Young's modulus, elastic constant C13 and bulk modulus across crystals that contain platinum

The following table gathers the Young's modulus, elastic constant C13 and bulk modulus of 11 crystals that contain platinum. All values come from calculations with SevenNet-l3i5, carried out in SevenNet.

```
crystal     structure  Young's modulus (GPa)  C13 (GPa)  bulk modulus (GPa)
CoNiPt2Si8        R3m                     56     144.28                 156
MnFeNi9Pt        P4mm                    206     165.59                 199
Al3NiPtIr        P4mm                     77     183.19                 188
Co9PdPt2       P4/mmm                    240     155.37                 193
Co2Pt3Si10     I4/mmm                     65     144.19                 151
PtRu5             R32                    198     239.68                 287
FeCoNi3Pt3      P-4m2                    231     230.64                 264
CoPtSeO           R3m                     78      74.63                  88
PtPb2            P31m                     23      18.46                  26
CoPt          WC type                    182     149.30                 230
Ni2Pt2SiGe       P3m1                     97     132.08                 159
```

We can see a general tendency here: where the elastic constant C13 is higher, the bulk modulus is mostly higher as well. Looking closely, Al3NiPtIr and CoPt do not fit the pattern. The elastic constant C13 is 183.19 GPa for Al3NiPtIr and 149.30 GPa for CoPt, while the bulk modulus is 188 GPa for Al3NiPtIr and 230 GPa for CoPt, so the bulk modulus of Al3NiPtIr is lower.